For 6 crystals of two elements, minimum direct gap, density and c/a ratio were calculated with r2SCAN, using the unnamed code. The table gives the results.

| crystal | minimum direct gap (eV) | density (g/cm³) | c/a |
|---|---|---|---|
| CrF6 (R-3) | 2.2 | 3.00 | 2.74 |
| SiO2 (P3_221) | 6.9 | 2.64 | 1.10 |
| BP (wurtzite) | 2.9 | 2.97 | 1.66 |
| HfO2 (P4_2/nmc) | 5.3 | 10.50 | 1.46 |
| BeO (wurtzite) | 8.6 | 3.03 | 1.62 |
| Ga2O3 (corundum) | 3.8 | 6.46 | 2.70 |

In this table, density and c/a ratio show no clear relation. HfO2 has the highest density in the table, 10.50 g/cm³. SiO2 has the lowest, 2.64 g/cm³. Compare CrF6 (density 3.00 g/cm³, c/a ratio 2.74) with BeO (density 3.03 g/cm³, c/a ratio 1.62). Close in the first, clearly apart in the second.